Sheets that contain tungsten: ionisation energy and band gap

The following table contains calculated ionisation energy and band gap for 9 sheets that contain tungsten. The calculations used PBE as implemented in CP2K 2026.2. Before these calculations, the structures had been relaxed with PBE+D3(BJ).

| crystal | form | ionisation energy (eV) | band gap (eV) |
|---|---|---|---|
| W2Se3S | 2 layers | 5.12 | 1.33 |
| WMoS4 | single layer | 5.81 | 1.80 |
| WMo3S8 | single layer | 5.80 | 1.82 |
| WMoSe4 | 5 layers | 4.90 | 0.90 |
| WSe2 | 3 layers | 4.80 | 1.09 |
| WS2 | parallel, S over S | 5.35 | 1.70 |
| WSeS | 4 layers | 4.40 | 0.84 |
| WMo2S6 | single layer | 5.85 | 1.72 |
| TaWS4 | single layer | 5.68 | 0.00 |

The band gap is largest for WMo3S8, at 1.82 eV, and smallest for TaWS4, at 0.00 eV. Where the ionisation energy is higher, the band gap is mostly larger too. Contrary to this tendency, the band gap of TaWS4 (0.00 eV) is smaller than that of WSe2 (1.09 eV), even though the ionisation energy of TaWS4 (5.68 eV) is higher than that of WSe2 (4.80 eV). The tendency is also not followed by WMo2S6 relative to WMo3S8: with a higher ionisation energy (5.85 eV as opposed to 5.80 eV), WMo2S6 has a smaller band gap (1.72 eV as opposed to 1.82 eV).